Results for sheets that contain platinum: band gap, electron affinity and ionisation energy

We calculated the band gap, electron affinity and ionisation energy of 6 sheets that contain platinum with LDA, using SIESTA, and collected the results in this table. These calculations start from structures that were relaxed with PBE+D3(BJ) beforehand.

```
crystal            form  band gap (eV)  electron affinity (eV)  ionisation energy (eV)
Pt3Se4S2       2 layers            0.4                    4.86                     5.2
Pt4SnSe10      2 layers            0.3                    4.99                     5.3
HfPtSe4        2 layers            0.4                    5.13                     5.5
PtO2           2 layers            1.4                    5.89                     7.3
PtSnSe2S2      2 layers            0.5                    5.05                     5.5
PtSe2      single layer            1.4                    4.69                     6.1
```

In most cases, the crystals with a higher ionisation energy also show a larger band gap. Pt4SnSe10 and Pt3Se4S2 go against the trend. With 5.3 eV against 5.2 eV, Pt4SnSe10 has the higher ionisation energy, yet its band gap of 0.3 eV is smaller than the 0.4 eV of Pt3Se4S2.